**Computed Young's modulus and lattice parameter a for crystals with the cubic Laves structure**

Listed below are 10 crystals with the cubic Laves structure together with their Young's modulus and lattice parameter a. These values were obtained from PBE calculations in CP2K.

```json
[
  {"crystal": "V2W", "Young's modulus (GPa)": 255.87, "a (Å)": 6.99},
  {"crystal": "TaV2", "Young's modulus (GPa)": 122.44, "a (Å)": 7.13},
  {"crystal": "HfAl2", "Young's modulus (GPa)": 218.65, "a (Å)": 7.46},
  {"crystal": "ScAl2", "Young's modulus (GPa)": 167.84, "a (Å)": 7.57},
  {"crystal": "CaPt2", "Young's modulus (GPa)": 159.54, "a (Å)": 7.71},
  {"crystal": "LuAl2", "Young's modulus (GPa)": 152.39, "a (Å)": 7.74},
  {"crystal": "CaPd2", "Young's modulus (GPa)": 98.44, "a (Å)": 7.77},
  {"crystal": "YAl2", "Young's modulus (GPa)": 147.47, "a (Å)": 7.87},
  {"crystal": "Au2Pb", "Young's modulus (GPa)": 56.80, "a (Å)": 8.12},
  {"crystal": "BaAl2", "Young's modulus (GPa)": 75.55, "a (Å)": 8.55}
]
```

In general, crystals with a larger lattice parameter a have a lower Young's modulus, although the relation is not strict. The tendency is not followed by CaPt2 and TaV2. Here CaPt2 has the larger lattice parameter a, 7.71 Å compared with 7.13 Å, while its Young's modulus of 159.54 GPa is higher than the value of 122.44 GPa for TaV2. The highest Young's modulus in the table belongs to V2W (255.87 GPa). The lowest belongs to Au2Pb (56.80 GPa).